# Films that contain nitrogen: minimum direct gap, ionisation energy, electron affinity and surface energy

This table contains 14 films that contain nitrogen. Their minimum direct gap, ionisation energy, electron affinity and surface energy were computed with PBE in VASP 6.6.1.

| crystal | crystal structure | film | minimum direct gap (eV) | ionisation energy (eV) | electron affinity (eV) | surface energy (J/m²) |
|---|---|---|---|---|---|---|
| ZnSiN2(11-20) | R-3m | 5.7 Å | 1.11 | 5.4 | 4.278 | 1.17 |
| AlIn2As2N(100) | Imm2 | 3.8 Å | 0.72 | 4.9 | 4.191 | 0.34 |
| BN(110) | zinc blende | 7.7 Å | 3.05 | 6.6 | 4.135 | 2.77 |
| Al2InP2N(11-20) | P3m1 | 7.5 Å | 1.16 | 5.3 | 4.130 | 0.19 |
| Al2Ga2PN3(110) | Fmm2 | 11.9 Å | 1.03 | 4.5 | 3.577 | 1.74 |
| Ga3As2N(100) | Imm2 | 3.8 Å | 2.09 | 5.4 | 3.558 | 0.36 |
| MgGeN2(010) | Pna2_1 | 13.3 Å | 2.12 | 5.5 | 3.366 | 1.62 |
| ScAlGaN3(010) | C2/c | 4.6 Å | 0.89 | 4.1 | 3.197 | 1.90 |
| Sc5InN6(010) | C2/m | 14.5 Å | 0.55 | 3.6 | 3.072 | 2.61 |
| Y2ScAlN4(11-20) | R-3m | 4.9 Å | 0.38 | 3.2 | 2.797 | 2.27 |
| Sc4AlInN6(010) | Pmmn | 14.2 Å | 0.54 | 3.3 | 2.779 | 2.46 |
| ScAl3N4(010) | Cm | 8.1 Å | 2.44 | 4.9 | 2.486 | 1.69 |
| YScN2(100) | P4/nmm | 10.1 Å | 0.74 | 3.0 | 2.431 | 2.10 |
| AlN(001) | rock salt | 12.2 Å | 3.33 | 4.8 | 1.455 | 1.33 |

With 3.33 eV, the minimum direct gap of AlN(001) is the largest in the table. That of Y2ScAlN4(11-20), 0.38 eV, is the smallest. A higher ionisation energy is in general accompanied by a larger minimum direct gap. One departure is seen for ZnSiN2(11-20), whose ionisation energy of 5.4 eV is higher than the 4.8 eV of AlN(001), while its minimum direct gap of 1.11 eV is smaller than the 3.33 eV of AlN(001). The mean minimum direct gap is 0.74 eV among the 4 crystals that contain indium and 1.72 eV among the others.